**Table of effective electron mass and band gap, crystals that contain sodium**

The table lists the effective electron mass and band gap of 11 crystals that contain sodium, calculated with LDA in VASP.

```
crystal         structure  electron mass (mₑ)  band gap (eV)
NaTlO2               R-3m               0.227            0.7
NaLi2Sb            P6_3mc               0.335            0.8
NaNbBi2O6            P4mm               0.389            1.0
NaAg2PS4          P-42_1m               0.245            1.3
NaLaSn2O6           Fm-3m               0.236            1.9
Ba6Na2BiAsO12         R-3               0.623            2.0
Ba6Na2TaBiO12         R-3               0.829            2.3
NaTlF4               R-3m               0.551            2.7
Na2Li2TaNb3O12         R3               1.229            3.2
Na4SeSO8             F222               0.646            3.8
NaLi5Cl6             C2/m               0.458            6.2
```

Where the effective electron mass is larger, the band gap is usually larger too. Ba6Na2TaBiO12 runs against this: its effective electron mass is larger than that of NaLi5Cl6 (0.829 mₑ against 0.458 mₑ), yet its band gap is smaller (2.3 eV against 6.2 eV). NaLi2Sb and NaLaSn2O6 also go against the tendency. The effective electron mass of NaLi2Sb is larger (0.335 mₑ vs. 0.236 mₑ), but its band gap (0.8 eV) is smaller than that of NaLaSn2O6 (1.9 eV). Averaged over the 3 crystals that contain lithium, the band gap is 3.4 eV. Averaged over the others, it is 2.0 eV. The largest band gap belongs to NaLi5Cl6, at 6.2 eV. The smallest band gap belongs to NaTlO2, at 0.7 eV.

LDA usually gives band gaps below the measured values.